### Crystals of three elements, calculated net spin moment per atom and formation energy

For 8 crystals of three elements, the net spin moment per atom and formation energy were calculated at the PBE level in SIESTA. The results are tabulated below. No calculation was needed for the mean atomic mass, which followed from the formula.

| crystal | structure | mean atomic mass (u) | net moment per atom (μB) | formation energy (eV/atom) |
|---|---|---|---|---|
| YV3O6 | R3 | 33.77 | 0.60 | -2.713 |
| Zn5CoO6 | Cm | 40.15 | 0.25 | -1.363 |
| Sr2Co2O5 | P4/mmm | 41.46 | 0.60 | -1.930 |
| TiAl4Mo | F222 | 41.96 | 0.16 | -0.169 |
| CrInO3 | R3c | 42.96 | 0.60 | -1.720 |
| LiMnAs | P4/nmm | 45.60 | 0.58 | -0.445 |
| KFeTe2 | C2/c | 87.54 | 0.00 | -0.469 |
| Hf2TiSe6 | Immm | 97.63 | 0.07 | -0.890 |

In most cases, the crystals with the larger net spin moment per atom showed the lower formation energy. TiAl4Mo and KFeTe2 went against this trend. TiAl4Mo had the larger net spin moment per atom of the two (0.16 μB against 0.00 μB), yet its formation energy was higher: -0.169 eV/atom against -0.469 eV/atom. The mean net spin moment per atom was 0.51 μB among the 4 crystals that contain oxygen and 0.20 μB among the rest.